The following 6 crystals with the fcc structure were calculated with PBE in CP2K 2026.2, and the table gives their Poisson's ratio, lattice parameter a, density and elastic constant C12.

```
crystal,Poisson's ratio,a (Å),density (g/cm³),C12 (GPa)
Au,0.432,4.15,18.32,139
Zr,0.336,4.53,6.53,78
Sc,0.319,4.62,3.02,44
Li,0.316,4.36,0.55,13
Tc,0.303,3.88,11.09,235
Hf,0.295,4.49,13.12,81
```

At the upper end of the elastic constant C12 range is Tc with 235 GPa. At the lower end is Li with 13 GPa. In general, the elastic constant C12 is higher where the density is higher. The relation is a tendency, not a rule. A counterexample is Au against Tc: its density is higher (18.32 g/cm³ against 11.09 g/cm³), but its elastic constant C12 of 139 GPa is lower than the 235 GPa of Tc.